For 8 crystals of space group P2_13, we report the maximum zone-centre phonon frequency without LO shift, elastic constant C44 and entropy at 298 K as obtained from calculations with PBEsol, run in Quantum ESPRESSO.

| crystal | max. phonon at Γ, no LO shift (cm⁻¹) | C44 (GPa) | entropy at 298 K (J/(K·mol of atoms)) |
|---|---|---|---|
| ReSi | 449 | 157.8 | 26.71 |
| TcSi | 439 | 143.8 | 23.48 |
| RuSi | 446 | 142.9 | 22.43 |
| AlPt | 347 | 77.9 | 30.89 |
| AlPd | 345 | 68.4 | 28.46 |
| HfSO | 599 | 63.7 | 23.25 |
| ZrSO | 582 | 57.9 | 21.40 |
| GaPd | 239 | 56.0 | 35.62 |

A higher entropy at 298 K mostly goes together with a lower maximum zone-centre phonon frequency without LO shift in this set, with some exceptions. An example that runs the other way is ReSi, whose entropy at 298 K of 26.71 J/(K·mol of atoms) is higher than the 23.48 J/(K·mol of atoms) of TcSi, while its maximum zone-centre phonon frequency without LO shift, 449 cm⁻¹, is higher than the 439 cm⁻¹ found for TcSi. The entropy at 298 K is highest for GaPd, with 35.62 J/(K·mol of atoms), and lowest for ZrSO, with 21.40 J/(K·mol of atoms). A close match in entropy at 298 K does not imply a close match in maximum zone-centre phonon frequency without LO shift, as the comparison of TcSi and HfSO shows: their entropies at 298 K are 23.48 J/(K·mol of atoms) and 23.25 J/(K·mol of atoms), their maximum zone-centre phonon frequencies without LO shift 439 cm⁻¹ and 599 cm⁻¹.